### Calculated effective hole mass and volume per atom of crystals that contain silicon

For this screening we calculated the effective hole mass and volume per atom of 10 crystals that contain silicon using r2SCAN as implemented in the unnamed plane-wave code, and the results are collected in the table. The mean atomic mass in the table is not a calculated result but follows directly from each formula.

```
crystal         structure  mean atomic mass (u)  hole mass (mₑ)  volume per atom (Å³)
Zr3Mn3Ir3SiGe2       Imm2                    99           0.338                14.670
Si7Sn3                R3m                    55           0.162                24.268
SiGe               P2_1/m                    50           0.156                21.362
SiGe                  R3m                    50           0.190                21.370
SiSn2PbO8            Cmmm                    50           1.700                11.313
ZnCdSiS4             Imma                    48           1.121                19.462
BeCu2SiSeS3            Cm                    42           0.591                17.316
LuScSi2O7              C2                    35           3.104                11.971
Si4GeC5              P3m1                    25           0.547                10.643
Si2GeCO8               C2                    22           2.598                11.692
```

Sorting the table by volume per atom shows that the effective hole mass mostly goes the other way, so a larger volume per atom tends to go with a smaller effective hole mass. Compare LuScSi2O7 with Si4GeC5: the volume per atom is larger for LuScSi2O7 (11.971 Å³ against 10.643 Å³), while the effective hole mass is larger (3.104 mₑ against 0.547 mₑ). ZnCdSiS4 and Zr3Mn3Ir3SiGe2 break the pattern as well: ZnCdSiS4 has the larger volume per atom (19.462 Å³ against 14.670 Å³), yet its effective hole mass is larger than that of Zr3Mn3Ir3SiGe2 (1.121 mₑ against 0.338 mₑ). Averaged over the 3 crystals that contain oxygen, the effective hole mass is 2.467 mₑ. For the others it is 0.444 mₑ. LuScSi2O7 stands out with the largest effective hole mass in the table (3.104 mₑ), and SiGe (P2_1/m) has the smallest effective hole mass (0.156 mₑ).